We calculated the lattice parameter c, net spin moment per atom and density of 8 crystals of space group R3 that contain selenium with PBEsol, using VASP, and the results are given below. The mean atomic mass needed no calculation beyond the formula.

```
crystal,c (Å),net moment per atom (μB),mean atomic mass (u),density (g/cm³)
NbCr2AlSe6,16.8055,0.40,69.77,5.91
TaCr2AlSe6,16.7186,0.43,78.58,6.67
Cr2GaCuSe6,16.5422,0.44,71.11,6.13
Fe3SeO6,13.7697,0.44,34.25,5.35
Cr2AlCuSe6,16.9003,0.47,66.83,5.84
Cr2AlSbSe6,19.6879,0.60,72.66,5.27
Mn3SeO6,13.7829,0.70,33.98,5.28
VCr2AlSe6,17.0841,0.80,65.57,5.59
```

For net spin moment per atom, the extremes were VCr2AlSe6 at 0.80 μB and NbCr2AlSe6 at 0.40 μB. Where the net spin moment per atom was larger, the density was usually lower. VCr2AlSe6 and Cr2AlSbSe6 went against this. VCr2AlSe6 had the larger net spin moment per atom, 0.80 μB against 0.60 μB, but its density, 5.59 g/cm³, was higher than the 5.27 g/cm³ of Cr2AlSbSe6. The net spin moment per atom varied without a steady direction along VCr2AlSe6 0.80 μB, NbCr2AlSe6 0.40 μB, TaCr2AlSe6 0.43 μB, where only one element changed down its group. Some of these crystals exist only on paper, and the calculations did not show whether all of them can be made.